This table holds calculated minimum direct gap and mean nearest-neighbour distance for 14 crystals of two elements. The calculations used PBE and were run in SIESTA. Mean atomic mass comes from the chemical formula, not from the calculations.

\begin{tabular}{lrrr}
\hline
crystal & mean atomic mass (u) & minimum direct gap (eV) & mean nearest-neighbour distance (Å) \\
\hline
La2Se3 (P-3m1) & 103 & 1.76 & 3.02 \\
Na2Se (antifluorite) & 42 & 2.07 & 2.97 \\
MgTe (P6\_422) & 76 & 1.53 & 2.86 \\
AgCl (P6\_3/mmc) & 72 & 1.64 & 2.67 \\
PbF2 (fluorite) & 82 & 4.47 & 2.61 \\
Si3Sn (P-4m2) & 51 & 0.52 & 2.47 \\
NaF (rock salt) & 21 & 6.02 & 2.36 \\
NaF (P6\_3/mmc) & 21 & 5.44 & 2.29 \\
Y2O3 (P4\_2/mcm) & 45 & 0.57 & 2.25 \\
CdF2 (rutile) & 50 & 2.95 & 2.25 \\
SnO2 (P3\_221) & 50 & 1.62 & 2.01 \\
TiO2 (C2/c) & 27 & 3.51 & 1.82 \\
SiO2 (P3\_121) & 20 & 5.92 & 1.64 \\
CO2 (I-42d) & 15 & 7.94 & 1.41 \\
\hline
\end{tabular}

Crystals with a higher mean atomic mass mostly have a larger mean nearest-neighbour distance as well. Compare Si3Sn with Na2Se. The mean atomic mass is 51 u for Si3Sn and 42 u for Na2Se. The mean nearest-neighbour distance is 2.47 Å for Si3Sn and 2.97 Å for Na2Se, so Si3Sn has the smaller mean nearest-neighbour distance despite its higher mean atomic mass. Of all crystals listed, La2Se3 has the largest mean nearest-neighbour distance (3.02 Å) and CO2 the smallest (1.41 Å).